A table of density, mean nearest-neighbour distance and minimum optical phonon frequency for crystals of space group P4/nmm

The following table collects density, mean nearest-neighbour distance and minimum optical phonon frequency for 13 crystals of space group P4/nmm. These are calculated values, obtained with MACE-MPA-0 using MACE 0.3.16. We should keep in mind that the mean atomic mass is taken from the formula. It is not a calculated result.

```
crystal    density (g/cm³)  mean nearest-neighbour distance (Å)  min. optical phonon at Γ (cm⁻¹)  mean atomic mass (u)
HfAg                  12.3                                2.888                            112.4                 143.2
SmAuSi                 9.5                                2.844                             60.4                 125.1
AgPt                  15.1                                2.815                             70.9                 151.5
BaIrGe                 7.5                                2.798                             54.6                 134.1
LuTiSi                 7.2                                2.759                             81.9                  83.6
EuAgPdAs2              8.1                                2.717                             37.1                 103.2
Lu2BiP                 8.8                                2.697                             27.1                 147.5
PtRu                  16.6                                2.679                             84.8                 148.1
LaNiIrAs2              9.7                                2.627                            -48.4                 107.9
CdCoAs                 8.0                                2.537                             68.3                  82.1
PdRuGe                10.1                                2.464                             44.1                  93.4
HfTaN                 14.2                                2.264                             56.3                 124.5
KTiBiO4                5.9                                2.124                           -147.6                  51.4
```

The density ranges from 5.9 g/cm³ for KTiBiO4 to 16.6 g/cm³ for PtRu. If we compare the mean atomic mass with the density, we see a general tendency for a higher mean atomic mass to come with a higher density. The tendency is not without exceptions. Compare BaIrGe with PdRuGe: the mean atomic mass of BaIrGe, 134.1 u, is higher than the 93.4 u of PdRuGe, and yet the density of BaIrGe, 7.5 g/cm³, is lower than that of PdRuGe, 10.1 g/cm³. The volume per atom of BaIrGe is 29.7 Å³, while that of PdRuGe is 15.4 Å³. Because density is mean atomic mass over volume per atom, this larger volume is what makes BaIrGe the less dense of the two, despite its heavier atoms. Although Lu2BiP and PtRu differ little in mean atomic mass (147.5 u against 148.1 u), their densities are clearly apart: 8.8 g/cm³ against 16.6 g/cm³. The table gives the phonon frequencies of the structure. Negative values here are imaginary frequencies, which indicate that the structure is not stable in this arrangement. Calculations of this kind do not tell us whether all of these crystals can actually be made, and some of them exist only on paper.